Calculations with LDA in GPAW give the density, band gap and lattice parameter a of the 14 crystals of space group I-42m that contain phosphorus shown in the table. Note on the columns: the mean atomic mass is obtained from the formula, not from the calculations.

```
crystal	density (g/cm³)	mean atomic mass (u)	band gap (eV)	a (Å)
In4BiP3	5.821	95	0.000	6.0175
In4As3P	5.594	89	0.000	5.9679
In4SbP3	5.266	84	0.210	5.9736
In4AsP3	5.153	78	0.350	5.8685
Ga4As3P	5.106	67	0.770	5.5817
Ga3InP4	4.403	56	1.321	5.5308
AlIn3P4	4.401	62	1.196	5.7201
InB3P4	4.019	34	0.572	4.8428
NaAg2PS4	3.957	50	1.453	5.9649
AlGa3P4	3.722	45	1.468	5.4362
Al4As3P	3.466	45	1.223	5.5857
NiSi3P4	3.264	33	0.259	5.1345
Al3InP4	3.148	40	1.525	5.5279
Al4AsP3	2.774	34	1.255	5.4860
```

Reading down the lattice parameter a column, the largest value is that of In4BiP3, 6.0175 Å, and the smallest value is that of InB3P4, 4.8428 Å. The mean atomic mass and the lattice parameter a tend to rise together: where the mean atomic mass is higher, the lattice parameter a is usually larger too. An exception: Ga4As3P has a higher mean atomic mass than NaAg2PS4 (67 u and 50 u), but the lattice parameter a of Ga4As3P, 5.5817 Å, is smaller than that of NaAg2PS4, 5.9649 Å. A further exception is Ga3InP4. Its mean atomic mass is higher than that of Al4As3P (56 u against 45 u), yet its lattice parameter a is smaller (5.5308 Å against 5.5857 Å). In the series Al4As3P 5.5857 Å, Ga4As3P 5.5817 Å, In4As3P 5.9679 Å, one element moves down a group of the periodic table, but the lattice parameter a does not change in one direction throughout.